# Point defects in crystals that contain oxygen: maximum atomic spin moment and gap between filled and empty levels

For 12 point defects in crystals that contain oxygen, maximum atomic spin moment and gap between filled and empty levels were calculated with VASP 6.6.1 at the r2SCAN level, and the results are collected below. The crystal structures used here had been relaxed beforehand with PBEsol.

```
crystal,crystal structure,defect,max. spin moment of an atom (μB),gap between filled and empty levels (eV)
NaNO3,R-3c,"Na vacancy, cell of 39 atoms",0.1,0.000
AlGaIn2O6,P-6m2,"Cd-doped, cell of 30 atoms",0.1,0.000
LiBO2,I-42d,"H interstitial, cell of 33 atoms",0.4,3.007
MgSc2O4,spinel,"Mg vacancy, cell of 27 atoms",0.4,0.301
Ba2SrTi3O9,Amm2,"Ti vacancy (site 1 of 3), cell of 29 atoms",0.4,0.000
ZrO2,Pnma,"Zr vacancy, cell of 23 atoms",0.7,0.945
LiNbO3,R3c,"Nb vacancy, cell of 39 atoms",0.9,0.000
ZrTiPb2O6,I4mm,"V-doped, cell of 40 atoms",1.0,1.236
MnCuO2,P-1,"Li-doped, cell of 32 atoms",3.7,0.849
Li2AlFeO4,Pmn2_1,"O vacancy (site 1 of 3), cell of 31 atoms",4.0,0.021
MnMoO4,P2/c,"Ga-doped, cell of 24 atoms",4.3,0.000
SrTiO3,cubic perovskite,12.5% Gd,6.5,0.000
```

Here, maximum atomic spin moment seems unrelated to gap between filled and empty levels.